### Computed density, minimum optical phonon frequency, band gap and maximum zone-centre phonon frequency without LO shift of selected crystals that contain lithium

8 crystals that contain lithium are listed below with their density, minimum optical phonon frequency, band gap and maximum zone-centre phonon frequency without LO shift. All values were calculated with r2SCAN in the unnamed plane-wave code.

```
crystal     structure  density (g/cm³)  min. optical phonon at Γ (cm⁻¹)  band gap (eV)  max. phonon at Γ, no LO shift (cm⁻¹)
LiTaO3            R3c             7.45                            144.3            4.4                                917.31
LiInTe2           R3m             4.73                             32.2            0.4                                366.82
LiTaCu2S4       P-42m             4.03                             86.3            2.1                                434.25
LiFeP          P4/nmm             3.95                            246.6            0.0                                420.76
LiInSeS    I2_12_12_1             3.95                             76.7            2.4                                355.70
NaLiTe         P4/nmm             3.49                             72.4            2.9                                360.39
Li5Zr2           R-3m             2.57                             87.8            0.0                                402.20
Li3P         P6_3/mmc             1.47                            132.4            1.1                                492.74
```

LiTaO3 has the highest maximum zone-centre phonon frequency without LO shift in the table (917.31 cm⁻¹), and LiInSeS has the lowest maximum zone-centre phonon frequency without LO shift (355.70 cm⁻¹). Where the maximum zone-centre phonon frequency without LO shift is higher, the minimum optical phonon frequency is usually higher too.

LiInTe2 runs against this: its maximum zone-centre phonon frequency without LO shift is higher than that of LiInSeS (366.82 cm⁻¹ against 355.70 cm⁻¹), yet its minimum optical phonon frequency is lower (32.2 cm⁻¹ against 76.7 cm⁻¹). Li3P and LiFeP also go against the tendency. The maximum zone-centre phonon frequency without LO shift of Li3P is higher (492.74 cm⁻¹ vs. 420.76 cm⁻¹), but its minimum optical phonon frequency (132.4 cm⁻¹) is lower than that of LiFeP (246.6 cm⁻¹).